I ran B3LYP calculations in VASP 6.6.1 for 6 crystals that contain oxygen, and the table below gives the band gap and net spin moment per atom that came out of them. The crystal structures themselves had been relaxed beforehand with PBE.

\begin{tabular}{lrr}
\hline
crystal & band gap (eV) & net moment per atom (μB) \\
\hline
FePO4 (P3\_121) & 3.897 & 0.833 \\
AlFeBi2O6 (R3) & 3.304 & 0.500 \\
AlFeN2O8 (C2) & 3.280 & 0.417 \\
NiPO4 (P3\_121) & 2.324 & 0.500 \\
MgMnSO (Cm) & 2.139 & 0.000 \\
NdTaZnPbO6 (F-43m) & 0.558 & 0.298 \\
\hline
\end{tabular}

The largest net spin moment per atom belongs to FePO4 and the smallest net spin moment per atom belongs to MgMnSO, with values of 0.833 μB and 0.000 μB. The net spin moment per atom and the band gap broadly go together here, so that a larger net spin moment per atom usually comes with a larger band gap. An example that does not follow the pattern is NiPO4, whose net spin moment per atom of 0.500 μB exceeds the 0.417 μB of AlFeN2O8, while the band gap of NiPO4 (2.324 eV) is smaller than that of AlFeN2O8 (3.280 eV). Averaged over the 3 crystals that contain iron, the net spin moment per atom is 0.583 μB, compared with 0.266 μB for the rest.